The following entries cover 7 films that contain iodine. Their electron affinity, ionisation energy and minimum direct gap are calculated values, obtained with HSE06@PBE in GPAW 26.7.0. Structural relaxation had been carried out earlier with PBE.

| crystal | crystal structure | film | electron affinity (eV) | ionisation energy (eV) | minimum direct gap (eV) |
|---|---|---|---|---|---|
| CsInI2(10-10) | P-3m1 | 13.4 Å | 2.5 | 5.6 | 3.25 |
| LiI(110) | rock salt | 8.5 Å | 2.0 | 6.6 | 4.67 |
| Mg2AsI(11-20) | R3m | 11.2 Å | 3.5 | 5.4 | 1.96 |
| Ca4AsPI2(010) | C2/m | 4.4 Å | 2.2 | 4.4 | 2.23 |
| AgIO4(110) | I-42m | 7.4 Å | 5.7 | 7.9 | 2.56 |
| SrI2(100) | Pnma | 12.6 Å | 2.1 | 6.9 | 4.79 |
| CsTlI2(10-10) | P-3m1 | 13.5 Å | 2.5 | 6.1 | 3.70 |

At one end of the range stands SrI2(100), with a minimum direct gap of 4.79 eV. At the other stands Mg2AsI(11-20), with 1.96 eV. As a rule, though not without exceptions, the crystals whose electron affinity is larger have the smaller minimum direct gap. One exception is CsInI2(10-10): its electron affinity of 2.5 eV is larger than the 2.2 eV of Ca4AsPI2(010), but its minimum direct gap, 3.25 eV, is larger than that of Ca4AsPI2(010), 2.23 eV.